Calculated values of the lattice parameter c, mean nearest-neighbour distance and density follow for 7 crystals of space group P4_2/m. The method is PBEsol, and the program is VASP. Unlike the other columns, the mean atomic mass is fixed by the chemical formula.

| crystal | mean atomic mass (u) | c (Å) | mean nearest-neighbour distance (Å) | density (g/cm³) |
|---|---|---|---|---|
| PdTe | 117.01 | 7.41 | 2.60 | 8.219 |
| Cu4Pd | 72.12 | 7.16 | 2.52 | 9.924 |
| PdSe | 92.70 | 6.91 | 2.43 | 7.898 |
| PtSe | 137.03 | 6.92 | 2.43 | 11.694 |
| PdS | 69.24 | 6.58 | 2.31 | 6.822 |
| PtS | 113.57 | 6.57 | 2.31 | 11.221 |
| LaScAlBiO6 | 51.58 | 7.86 | 2.03 | 7.265 |

In the table, LaScAlBiO6 has the largest lattice parameter c, at 7.86 Å, and PtS has the smallest lattice parameter c, at 6.57 Å. In this table, the mean nearest-neighbour distance and the lattice parameter c show no clear relation.